## Calculated densities of states near the Fermi level of crystals of three elements

For 14 crystals of three elements, the table gives the densities of states near the Fermi level. These are calculated values, obtained with PBEsol in FLEUR. The mean atomic mass is fixed by the composition, so it is given here without any calculation.

```json
[
  {"crystal": "Ti2AlN (P6_3/mmc)", "DOS within 0.2 eV of the Fermi level (states/eV per atom)": 0.5, "mean atomic mass (u)": 34.2},
  {"crystal": "InAgSe2 (P4/nmm)", "DOS within 0.2 eV of the Fermi level (states/eV per atom)": 0.3, "mean atomic mass (u)": 95.2},
  {"crystal": "Cr3FeSi4 (R3)", "DOS within 0.2 eV of the Fermi level (states/eV per atom)": 0.8, "mean atomic mass (u)": 40.5},
  {"crystal": "Al6CoPt3 (P3m1)", "DOS within 0.2 eV of the Fermi level (states/eV per atom)": 0.3, "mean atomic mass (u)": 80.6},
  {"crystal": "In2Ni2Pd (P3m1)", "DOS within 0.2 eV of the Fermi level (states/eV per atom)": 0.5, "mean atomic mass (u)": 90.7},
  {"crystal": "CuAg2Sn (Pm)", "DOS within 0.2 eV of the Fermi level (states/eV per atom)": 0.3, "mean atomic mass (u)": 99.5},
  {"crystal": "LaRu3As2 (P6/mmm)", "DOS within 0.2 eV of the Fermi level (states/eV per atom)": 0.7, "mean atomic mass (u)": 98.7},
  {"crystal": "NbWSi4 (P4/mmm)", "DOS within 0.2 eV of the Fermi level (states/eV per atom)": 0.2, "mean atomic mass (u)": 64.8},
  {"crystal": "ScTaC2 (R-3m)", "DOS within 0.2 eV of the Fermi level (states/eV per atom)": 0.1, "mean atomic mass (u)": 62.5},
  {"crystal": "Cd2SeO (R-3m)", "DOS within 0.2 eV of the Fermi level (states/eV per atom)": 0.2, "mean atomic mass (u)": 79.9},
  {"crystal": "Mn2AlB2 (Cmmm)", "DOS within 0.2 eV of the Fermi level (states/eV per atom)": 0.6, "mean atomic mass (u)": 31.7},
  {"crystal": "YTiGe (P4/nmm)", "DOS within 0.2 eV of the Fermi level (states/eV per atom)": 1.1, "mean atomic mass (u)": 69.8},
  {"crystal": "InAuSn2 (P4/mmm)", "DOS within 0.2 eV of the Fermi level (states/eV per atom)": 0.4, "mean atomic mass (u)": 137.3},
  {"crystal": "YRh2Ge2 (I4/mmm)", "DOS within 0.2 eV of the Fermi level (states/eV per atom)": 0.5, "mean atomic mass (u)": 88.0}
]
```

The density of states near the Fermi level is highest for YTiGe, at 1.1 states/eV per atom, and lowest for ScTaC2, at 0.1 states/eV per atom. In this table, the mean atomic mass and the density of states near the Fermi level show no clear relation to each other.